Table of density and mean nearest-neighbour distance for 8 crystals of space group P-6m2 that contain copper. The calculations were done in the unnamed code with PBEsol.

\begin{tabular}{lrr}
\hline
crystal & density (g/cm³) & mean nearest-neighbour distance (Å) \\
\hline
MgCuO2 & 4.6 & 2.01 \\
InCu4 & 8.9 & 2.58 \\
GaCu6Sn & 9.1 & 2.57 \\
NiCu11 & 9.3 & 2.51 \\
TiTaCu2 & 10.2 & 2.72 \\
ZrTaCu2 & 10.5 & 2.76 \\
CuRu3 & 11.7 & 2.60 \\
HfTaCu2 & 12.9 & 2.77 \\
\hline
\end{tabular}

HfTaCu2 comes out with the largest mean nearest-neighbour distance, 2.77 Å. The smallest mean nearest-neighbour distance belongs to MgCuO2, at 2.01 Å. Density and mean nearest-neighbour distance tend to go up together here: where the density is higher, the mean nearest-neighbour distance is mostly larger as well. Compare NiCu11 with InCu4: density is 9.3 g/cm³ and 8.9 g/cm³, mean nearest-neighbour distance is 2.51 Å and 2.58 Å. So NiCu11 has the higher density but the smaller mean nearest-neighbour distance. The mean nearest-neighbour distance climbs steadily down the group: TiTaCu2 2.72 Å, ZrTaCu2 2.76 Å, HfTaCu2 2.77 Å.